The transverse speed of sound and elastic constant C11 in the following table were computed in VASP with optB86b-vdW, for 15 crystals of two elements.

| crystal | structure | transverse speed of sound (km/s) | C11 (GPa) |
|---|---|---|---|
| NbIr | P4/mmm | 2.762 | 458.7 |
| AlPt7 | Fm-3m | 1.904 | 325.1 |
| HfGe | rock salt | 2.206 | 290.2 |
| ZrGe | rock salt | 2.703 | 276.6 |
| Rh2Sb | antifluorite | 2.289 | 250.9 |
| ZnO | wurtzite | 2.656 | 195.4 |
| MgO | wurtzite | 3.979 | 195.2 |
| NiSi2 | fluorite | 3.138 | 182.0 |
| Al2Cu | antifluorite | 3.707 | 160.5 |
| Ga2Pt | antifluorite | 1.391 | 137.5 |
| AlP | zinc blende | 4.491 | 127.4 |
| ThBi | CsCl type | 1.580 | 111.5 |
| GaSb | zinc blende | 2.301 | 75.1 |
| LiAl | Fd-3m | 4.418 | 70.5 |
| CdTe | zinc blende | 1.486 | 48.5 |

The elastic constant C11 ranges from 48.5 GPa for CdTe to 458.7 GPa for NbIr. I don't see a clear connection between the elastic constant C11 and the transverse speed of sound in these results. ZnO and MgO have nearly the same elastic constant C11 (195.4 GPa and 195.2 GPa), but clearly different transverse speeds of sound: 2.656 km/s against 3.979 km/s.